UPET calculations at the PET-OMat-S level gave the change in volume per atom, substitution energy and distance to the site's neighbours of the 10 gold-doped crystals listed here.

```
crystal     crystal structure                      defect  change in volume (%)  substitution energy (eV)  mean distance to neighbours (Å)
ZrO2                 P4_2/nmc  Au-doped, cell of 48 atoms                 2.190                    11.697                            2.000
Rb2MgF4                I4/mmm  Au-doped, cell of 35 atoms                 4.980                     8.511                            2.302
TaIrSi                   Pnma  Au-doped, cell of 24 atoms                 0.914                     1.934                            2.502
ZnCd2SeS2                P3m1  Au-doped, cell of 24 atoms                 0.789                     1.979                            2.586
BaPtSi3                  I4mm  Au-doped, cell of 25 atoms                 0.911                     1.148                            2.592
ThNi2             cubic Laves  Au-doped, cell of 24 atoms                 2.485                     0.024                            2.675
Cu3Pt              Cu3Au type  Au-doped, cell of 32 atoms                 1.552                     0.278                            2.696
NiPd2PtSi2              P-4m2  Au-doped, cell of 24 atoms                 0.925                     1.347                            2.709
Zn2NiPd                  Pmmm  Au-doped, cell of 32 atoms                 0.764                     0.687                            2.735
LiPd2Sn               Heusler  Au-doped, cell of 32 atoms                 1.134                     1.052                            2.804
```

The highest substitution energy belongs to Au-doped ZrO2, the lowest to Au-doped ThNi2. As a rule, a higher substitution energy goes with a smaller distance to the site's neighbours in this table. One exception: Au-doped LiPd2Sn has a higher substitution energy than Au-doped ThNi2 (1.052 eV against 0.024 eV), while its distance to the site's neighbours is larger (2.804 Å against 2.675 Å).